In this section we turn to 9 crystals that contain tantalum, whose basal-plane product of resistivity and mean free path and formation energy were calculated with PBEsol using the unnamed code and are set out in the table below.

```
crystal    structure  basal-plane product of resistivity and mean free path (×10⁻¹⁶ Ω m²)  formation energy (eV/atom)
TaMo          P4/nmm                                                                 6.82                       -0.13
TaWMoN3           R3                                                                 7.70                       -0.72
Hf2TaN3        P-6m2                                                                 8.28                       -1.42
TiTaNbRu3       P4mm                                                                 9.87                       -0.42
TaWSiC          P3m1                                                                11.96                       -0.21
TiTaN         P4/nmm                                                                12.04                       -0.90
Ta2Si      CdI2 type                                                                13.20                       -0.02
TaAl2Ru3      P4/mmm                                                                14.17                       -0.65
Ta2VN3           P-6                                                                29.74                       -1.24
```

As far as this set of crystals is concerned, the basal-plane product of resistivity and mean free path gives no clear indication of the formation energy.